**Net spin moment per atom, density and mean nearest-neighbour distance of crystals of three elements, calculated values**

For 7 crystals of three elements, we calculated the net spin moment per atom, density and mean nearest-neighbour distance with r2SCAN, using VASP. The results are given below. No calculation enters the mean atomic mass, which is fixed by the chemical formula.

| crystal | net moment per atom (μB) | density (g/cm³) | mean nearest-neighbour distance (Å) | mean atomic mass (u) |
|---|---|---|---|---|
| KFeF3 (P4/mmm) | 0.0 | 3.688 | 2.2106 | 30.39 |
| MnCdTe2 (R3m) | 1.2 | 5.205 | 2.7702 | 105.64 |
| Zr2VN3 (I4/mmm) | 0.0 | 6.697 | 2.1722 | 45.90 |
| CeGaO3 (cubic perovskite) | 0.2 | 7.414 | 2.0927 | 51.57 |
| V3GaCo4 (I4/mmm) | 0.7 | 8.001 | 2.4560 | 57.29 |
| Co5AuSn6 (P-3m1) | 0.4 | 9.262 | 2.5207 | 100.32 |
| Ni6PdPt (Pmm2) | 0.7 | 11.454 | 2.4941 | 81.71 |

Crystals with a higher mean atomic mass tend to have a larger net spin moment per atom as well. The trend does not hold for Co5AuSn6 and V3GaCo4. Although the mean atomic mass of Co5AuSn6 is higher (100.32 u compared with 57.29 u), its net spin moment per atom is smaller, at 0.4 μB against 0.7 μB.